**Calculated density, bulk modulus, volume per atom and band gap of crystals of space group P6_3mc**

Below are the density, bulk modulus, volume per atom and band gap of 17 crystals of space group P6_3mc. They were calculated with PBE. The program was VASP.

| crystal | density (g/cm³) | bulk modulus (GPa) | volume per atom (Å³) | band gap (eV) |
|---|---|---|---|---|
| AlGa2Bi3 | 6.56 | 36.80 | 33.46 | 0.00 |
| HgZnTe2 | 6.53 | 37.53 | 33.11 | 0.00 |
| Mg3Te2Se | 3.54 | 36.81 | 31.80 | 1.88 |
| SrIn2SbP | 5.03 | 39.45 | 31.02 | 0.24 |
| CaIn2SbP | 4.80 | 41.52 | 29.21 | 0.00 |
| Hg2SeS | 7.35 | 45.57 | 28.91 | 0.00 |
| MgCd2Se3 | 4.66 | 44.96 | 28.85 | 1.00 |
| Zn3Te2Se | 5.33 | 46.82 | 27.55 | 0.53 |
| HgS | 7.15 | 51.42 | 27.02 | 0.00 |
| CdS | 4.58 | 54.79 | 26.17 | 1.05 |
| Ga2InAs3 | 5.16 | 54.61 | 25.71 | 0.00 |
| MgCd2S3 | 3.81 | 54.19 | 25.07 | 1.59 |
| ZnS | 4.01 | 68.30 | 20.19 | 2.05 |
| Be2HgS3 | 4.84 | 71.56 | 17.98 | 1.05 |
| CdO | 6.23 | 92.66 | 17.12 | 0.00 |
| LiRuN | 5.30 | 100.62 | 12.75 | 0.29 |
| MoSiC2 | 5.24 | 208.82 | 11.73 | 0.00 |

Among these crystals, the bulk modulus is highest for MoSiC2 (208.82 GPa). It is lowest for AlGa2Bi3 (36.80 GPa). In most cases, the crystal with the larger volume per atom has the lower bulk modulus. CdS and MgCd2S3 go against this tendency. The volume per atom of CdS is larger, at 26.17 Å³ against 25.07 Å³. Yet its bulk modulus is higher, at 54.79 GPa against 54.19 GPa.